Results for point defects in crystals that contain arsenic: change in volume per atom and distance to the site's neighbours

The table lists the change in volume per atom and distance to the site's neighbours of 12 point defects in crystals that contain arsenic, calculated with PBE in GPAW 26.7.0.

<table>
<tr><th>crystal</th><th>crystal structure</th><th>defect</th><th>change in volume (%)</th><th>mean distance to neighbours (Å)</th></tr>
<tr><td>GaAs</td><td>wurtzite</td><td>25% C</td><td>-13.08</td><td>2.1786</td></tr>
<tr><td>AlGa3InAs5</td><td>R3m</td><td>Fe-doped, cell of 30 atoms</td><td>-0.66</td><td>2.4248</td></tr>
<tr><td>Ga2InAs3</td><td>P3m1</td><td>Si-doped, cell of 24 atoms</td><td>0.26</td><td>2.4634</td></tr>
<tr><td>In5As2P3</td><td>Imm2</td><td>20% Zn</td><td>-4.80</td><td>2.4668</td></tr>
<tr><td>Al2GaBAs4</td><td>Pm</td><td>Si-doped, cell of 32 atoms</td><td>2.67</td><td>2.4811</td></tr>
<tr><td>AlGaSbAs</td><td>P3m1</td><td>Si-doped, cell of 36 atoms</td><td>-0.08</td><td>2.5125</td></tr>
<tr><td>GaIn2As3</td><td>P3m1</td><td>16.7% Ge</td><td>0.59</td><td>2.5698</td></tr>
<tr><td>GaInAs2</td><td>P-4m2</td><td>25% Ge</td><td>0.31</td><td>2.5818</td></tr>
<tr><td>GaIn2SbAs2</td><td>P3m1</td><td>Zn-doped, cell of 24 atoms</td><td>-0.48</td><td>2.6054</td></tr>
<tr><td>In2AsP</td><td>Cm</td><td>8.33% Sn</td><td>1.20</td><td>2.6472</td></tr>
<tr><td>In4AsP3</td><td>Amm2</td><td>Sb-doped, cell of 32 atoms</td><td>1.40</td><td>2.7711</td></tr>
<tr><td>In4As3P</td><td>P-42m</td><td>Sn-doped, +1.6% biaxial strain in the (001) plane, cell of 32 atoms</td><td>1.51</td><td>2.7944</td></tr>
</table>

Of the crystals in the table, Sn-doped In4As3P has the largest distance to the site's neighbours, at 2.7944 Å, and GaAs with 25% C has the smallest distance to the site's neighbours, at 2.1786 Å. Crystals with a larger change in volume per atom tend to have a larger distance to the site's neighbours as well, though not without exception.

The tendency does not hold for Si-doped Al2GaBAs4 and Zn-doped GaIn2SbAs2. Although Si-doped Al2GaBAs4 has a larger change in volume per atom (2.67 % against -0.48 %), its distance to the site's neighbours is smaller (2.4811 Å against 2.6054 Å). Of the crystals listed, 9 contain indium. Their mean distance to the site's neighbours is 2.5916 Å, while the others average 2.3907 Å.